For 8 crystals that contain nitrogen, the table gives the mean nearest-neighbour distance and minimum direct gap as calculated with PBE+D3 in SIESTA 5.4.2.

| crystal | structure | mean nearest-neighbour distance (Å) | minimum direct gap (eV) |
|---|---|---|---|
| ZnGeN2 | Pna2_1 | 1.92 | 1.78 |
| ZnSiN2 | Pna2_1 | 1.82 | 3.86 |
| LiNO3 | R-3c | 1.45 | 3.22 |
| GaInN2 | Pmc2_1 | 2.02 | 0.43 |
| LiH2N | P4_2/ncm | 1.31 | 3.56 |
| Ga3AlN4 | Pm | 1.93 | 2.34 |
| LiH2N | I-4 | 1.30 | 3.55 |
| AlBAsN | P-6m2 | 1.89 | 0.71 |

The mean nearest-neighbour distance and the minimum direct gap tend to move in opposite directions across the table. A counterexample is ZnSiN2, whose mean nearest-neighbour distance of 1.82 Å is larger than the 1.30 Å of LiH2N (I-4), while its minimum direct gap, 3.86 eV, is larger than the 3.55 eV found for LiH2N (I-4). The mean nearest-neighbour distance of GaInN2, 2.02 Å, is the largest in the table, and that of LiH2N (I-4), 1.30 Å, is the smallest.